### Films that contain tantalum: surface energy, mean nearest-neighbour distance and work function

Take 7 films that contain tantalum. Their surface energy, mean nearest-neighbour distance and work function, as listed below, were obtained from r2SCAN calculations in the unnamed code.

```json
[
  {"crystal": "TaSn2(101)", "crystal structure": "I4/mcm", "film": "10.8 Å", "surface energy (J/m²)": 1.1, "mean nearest-neighbour distance (Å)": 2.815, "work function (eV)": 4.362},
  {"crystal": "TaAl3(100)", "crystal structure": "I4/mmm", "film": "11.5 Å", "surface energy (J/m²)": 2.2, "mean nearest-neighbour distance (Å)": 2.696, "work function (eV)": 4.389},
  {"crystal": "TaPd8(100)", "crystal structure": "I4/mmm", "film": "8.2 Å", "surface energy (J/m²)": 2.0, "mean nearest-neighbour distance (Å)": 2.686, "work function (eV)": 4.702},
  {"crystal": "TaW6(010)", "crystal structure": "Fmmm", "film": "4.5 Å", "surface energy (J/m²)": 3.3, "mean nearest-neighbour distance (Å)": 2.605, "work function (eV)": 4.688},
  {"crystal": "TaNbC2(11-20)", "crystal structure": "R-3m", "film": "9.4 Å", "surface energy (J/m²)": 3.3, "mean nearest-neighbour distance (Å)": 2.155, "work function (eV)": 3.829},
  {"crystal": "TaC(110)", "crystal structure": "rock salt", "film": "7.8 Å", "surface energy (J/m²)": 3.5, "mean nearest-neighbour distance (Å)": 2.142, "work function (eV)": 3.914},
  {"crystal": "TaMo3N4(10-10)", "crystal structure": "P-3m1", "film": "12.3 Å", "surface energy (J/m²)": 2.2, "mean nearest-neighbour distance (Å)": 2.136, "work function (eV)": 4.656}
]
```

The mean nearest-neighbour distance and the surface energy tend to go opposite ways. A larger mean nearest-neighbour distance usually comes with a lower surface energy. There can be exceptions. TaW6(010) and TaMo3N4(10-10) break the pattern. The mean nearest-neighbour distance of TaW6(010) is larger: 2.605 Å against 2.136 Å. But its surface energy is higher: 3.3 J/m² against 2.2 J/m². Take TaNbC2(11-20) and TaMo3N4(10-10). The mean nearest-neighbour distance barely differs, 2.155 Å versus 2.136 Å. The surface energy does differ, 3.3 J/m² versus 2.2 J/m².